Calculated values of work function and density of states near the Fermi level are reported here for 10 films that contain tellurium. They were obtained with the unnamed code at the r2SCAN+SOC level. Prior to these calculations, the geometries were optimised with r2SCAN.

```
crystal        crystal structure    film  work function (eV)  DOS within 0.2 eV of the Fermi level (states/eV per atom)
La2SbTe3(100)             P4/nmm  11.1 Å                4.68                                                       0.45
Ag4TeSe5(110)               I4/m  12.3 Å                4.95                                                       0.49
Cu2GeTe3(010)               Imm2  18.8 Å                4.65                                                       0.15
La4InTe3(100)             I4/mmm  12.8 Å                3.08                                                       0.41
In3SbTe2(100)               Immm   8.6 Å                4.50                                                       0.26
ThSbTe(100)               P4/nmm   6.6 Å                3.67                                                       0.44
Sc5GeTe4(110)               I4/m  12.9 Å                3.25                                                       0.64
Cu2SiTe3(100)               Imm2   8.4 Å                4.90                                                       0.16
Y5AuTe4(001)                I4/m   9.1 Å                3.14                                                       0.60
Cu2SnTe3(100)               Imm2   8.6 Å                5.09                                                       0.48
```

The data do not reveal any clear connection between the work function and the density of states near the Fermi level. With a work function of 4.95 eV for Ag4TeSe5(110) and 4.90 eV for Cu2SiTe3(100), the two crystals are almost equal in this respect, but the density of states near the Fermi level is 0.49 states/eV per atom for Ag4TeSe5(110) and 0.16 states/eV per atom for Cu2SiTe3(100). Taking the 3 entries that contain copper separately, we obtain a mean work function of 4.88 eV, against 3.90 eV for the rest of the table. Cu2SnTe3(100) shows the largest work function of all entries, 5.09 eV. At the other end of the range lies La4InTe3(100), with 3.08 eV.